# Crystals of two elements: calculated minimum direct gaps

Calculated values of minimum direct gaps are reported here for 9 crystals of two elements. They were obtained with VASP 6.6.1 at the PBE+D4 level. The atomic positions and cell parameters used were those obtained from a previous PBE+D3(BJ) relaxation. The mean atomic mass is fixed by the chemical formula and is therefore not a result of the calculations.

| crystal | structure | minimum direct gap (eV) | mean atomic mass (u) |
|---|---|---|---|
| H2O | Cmc2_1 | 5.78 | 6 |
| H2O | C222_1 | 5.65 | 6 |
| H2O | I4_1/amd | 5.51 | 6 |
| H2O | P4_2nm | 5.43 | 6 |
| CdBr2 | P6_3mc | 2.81 | 91 |
| BiBr3 | C2/m | 2.68 | 112 |
| AuBr | P4_2/ncm | 1.48 | 138 |
| GaS | R-3m | 1.43 | 51 |
| CuBr | P4/nmm | 0.92 | 72 |

There is a general tendency for the mean atomic mass to decrease as the minimum direct gap increases. The trend does not hold for CdBr2 and GaS. The minimum direct gap is larger for CdBr2 (2.81 eV) than for GaS (1.43 eV), but the mean atomic mass of CdBr2, 91 u, is higher than the 51 u of GaS. Another such case involves BiBr3 and CuBr. Here BiBr3 has the larger minimum direct gap (2.68 eV versus 0.92 eV), whereas its mean atomic mass (112 u) is higher than that of CuBr (72 u). Taking the 4 entries that contain oxygen separately, we obtain a mean minimum direct gap of 5.59 eV, against 1.86 eV for the rest of the table.